Crystals of space group C2/m: band gaps

This table collects calculated band gaps for 15 crystals of space group C2/m. The calculations were carried out in VASP with mBJ. All structures had first been relaxed with r2SCAN, and these relaxed structures were then used for the calculations. Unlike the other columns, the mean atomic mass comes straight from the formula rather than from the calculations.

```
crystal     mean atomic mass (u)  band gap (eV)
GaInO3                        47          3.566
Tl2CO3                        78          3.551
Hf2Zn2GeO8                    53          4.397
GeSn4PbTe6                   127          0.470
Ba2LaRuO6                     61          1.623
ZnCd5Se6                      92          0.957
Pb8TeSe7                     146          0.890
Sc3Al2N5                      26          1.452
GeSnTe2                      112          0.307
Al2Sn2O7                      37          3.672
Y4SiO8                        39          5.212
MgAs2O6                       30          4.586
In2O3                         56          2.878
Cd2Pb3Te5                    148          0.383
TaFePb2O6                     75          1.672
```

On the whole, crystals with a larger band gap have a lower mean atomic mass, although the pattern is not perfect. Hf2Zn2GeO8 goes against this. Its band gap is larger than that of Sc3Al2N5 (4.397 eV against 1.452 eV), yet its mean atomic mass is higher (53 u against 26 u).

The mean band gap is 3.462 eV for the 9 crystals that contain oxygen and 0.743 eV for all the others. The band gap is largest for Y4SiO8, at 5.212 eV, and smallest for GeSnTe2, at 0.307 eV.